# Calculated volume per atom and c-axis product of resistivity and mean free path of crystals of space group P-6m2

For 9 crystals of space group P-6m2, the volume per atom and c-axis product of resistivity and mean free path were calculated with r2SCAN using the unnamed plane-wave code and are given below.

| crystal | volume per atom (Å³) | c-axis product of resistivity and mean free path (×10⁻¹⁶ Ω m²) |
|---|---|---|
| ZrTaCu2 | 16.16 | 20.442 |
| Mo2SiP | 14.60 | 12.850 |
| SrAlSi | 24.94 | 28.513 |
| HfTaCu2 | 16.02 | 11.652 |
| Cu2SnSb | 18.99 | 11.661 |
| NbWC2 | 10.96 | 30.209 |
| AlCu3 | 12.32 | 9.949 |
| ZrWSi2 | 17.33 | 12.170 |
| TiTaCu2 | 14.79 | 8.600 |

No consistent connection is found here between volume per atom and c-axis product of resistivity and mean free path. Although the volume per atom is almost equal for ZrTaCu2 (16.16 Å³) and HfTaCu2 (16.02 Å³), the c-axis product of resistivity and mean free path differs markedly, being 20.442 ×10⁻¹⁶ Ω m² and 11.652 ×10⁻¹⁶ Ω m² respectively.